optB88-vdW calculations in SIESTA supply the minimum direct gap and mean nearest-neighbour distance for the 11 crystals of space group P3m1 that contain arsenic of this table. The mean atomic mass is derived from the formula alone.

\begin{tabular}{lrrr}
\hline
crystal & minimum direct gap (eV) & mean nearest-neighbour distance (Å) & mean atomic mass (u) \\
\hline
Al2GaAsP2 & 1.461 & 2.419 & 43.43 \\
AlGa2AsP2 & 1.052 & 2.420 & 50.55 \\
Al2GaAs3 & 0.857 & 2.495 & 58.08 \\
GaAs3N4 & 0.694 & 2.004 & 43.81 \\
Al2InAs3 & 0.598 & 2.521 & 65.59 \\
GaB2As3 & 0.551 & 2.165 & 52.68 \\
AlIn2AsP2 & 0.440 & 2.535 & 65.58 \\
Ge2SbAsTe5 & 0.373 & 3.007 & 108.88 \\
Pb2SbAsTe5 & 0.324 & 3.132 & 138.79 \\
AlGa2As3 & 0.313 & 2.498 & 65.20 \\
Sn2SbAsTe5 & 0.264 & 3.103 & 119.12 \\
\hline
\end{tabular}

As a rule, the mean atomic mass is higher where the mean nearest-neighbour distance is larger, with some exceptions. One exception is Al2GaAsP2. It has a larger mean nearest-neighbour distance than GaAs3N4, 2.419 Å against 2.004 Å, but a lower mean atomic mass, 43.43 u against 43.81 u. At 3.132 Å, the mean nearest-neighbour distance of Pb2SbAsTe5 is the largest in the table. That of GaAs3N4, at 2.004 Å, is the smallest. Down one group of the periodic table, the mean nearest-neighbour distance rises at every step: Ge2SbAsTe5 3.007 Å, Sn2SbAsTe5 3.103 Å, Pb2SbAsTe5 3.132 Å.